The table lists the minimum direct gaps of 15 crystals that contain germanium, calculated with LAK in VASP 6.6.1. The crystal structures had been relaxed beforehand with a different method, PBEsol. Unlike the other columns, the mean atomic mass is not calculated but taken from the formula.

```
crystal	structure	mean atomic mass (u)	minimum direct gap (eV)
CaLi2GeO4	I-42m	24	5.4
BaZrGe2O7	Imma	44	3.1
ZrGePbO6	P2	52	2.7
ZrSi5Ge5C	Cm	51	0.6
Si2Ge	Cm	43	1.1
MgGeAs2	I-42d	62	1.5
Si2GeN4	P2_1/m	26	4.8
HfGeO4	P-6m2	53	4.7
Ca2GeO4	P-3m1	31	4.4
ZrTiGe2O6	P4mm	38	3.1
SiGe2Sn	Fmm2	73	0.3
Si5GeSn2	Cm	56	0.3
Si5Ge2C3	C2	32	1.1
Si4GeSnO12	C2	28	4.6
GeSnN2	I-42d	55	0.9
```

The mean minimum direct gap is 4.0 eV for the 7 crystals that contain oxygen and 1.3 eV for the others. Most crystals with a larger minimum direct gap show a lower mean atomic mass. HfGeO4 and Si5Ge2C3 are one exception to this tendency: HfGeO4 has the larger minimum direct gap (4.7 eV against 1.1 eV), yet its mean atomic mass is higher (53 u against 32 u). Another exception concerns MgGeAs2 and ZrSi5Ge5C. The minimum direct gap of MgGeAs2 is larger (1.5 eV against 0.6 eV), but its mean atomic mass is higher (62 u against 51 u for ZrSi5Ge5C).

Calculations of this kind do not show whether all of these crystals can be made. Some of them exist only on paper.